# Crystals of space group P-6m2, calculated densities

The table below lists the densities of 19 crystals of space group P-6m2, calculated at the PBE level with the unnamed code. The mean atomic mass is not a calculated result: it follows directly from the chemical formula.

| crystal | mean atomic mass (u) | density (g/cm³) |
|---|---|---|
| AlNi4 | 52.35 | 7.5 |
| Nb3Si2O | 58.48 | 6.1 |
| HfN | 96.25 | 9.7 |
| Al3B2Sb | 37.39 | 3.8 |
| Sr2TeO | 79.71 | 4.9 |
| Zn2BeTeS2 | 55.25 | 3.6 |
| ZnCd2SeS2 | 72.22 | 4.8 |
| ZrH4 | 19.05 | 3.9 |
| Si4C | 24.87 | 2.9 |
| ZnGe2N3 | 42.11 | 5.5 |
| MoSi7 | 36.57 | 3.8 |
| RbCu2Os | 100.70 | 9.4 |
| TiMoSe4 | 76.62 | 5.4 |
| PdB4 | 29.93 | 5.4 |
| Sb | 121.76 | 5.9 |
| SiB5 | 13.69 | 2.6 |
| Be3Cd2O3 | 37.48 | 4.4 |
| TiO2 | 26.62 | 3.1 |
| CaAs2O5 | 33.74 | 3.4 |

The data suggest that the density is generally higher for crystals with a higher mean atomic mass. This does not hold for every pair. Zn2BeTeS2 has the higher mean atomic mass (55.25 u against 29.93 u for PdB4), yet its density is lower: 3.6 g/cm³ against 5.4 g/cm³. Zn2BeTeS2 has heavier atoms than PdB4 yet the lower density. This is due to its larger volume per atom, 25.6 Å³ as opposed to 9.2 Å³. At the top of the range for density is HfN, with 9.7 g/cm³. At the bottom is SiB5, with 2.6 g/cm³.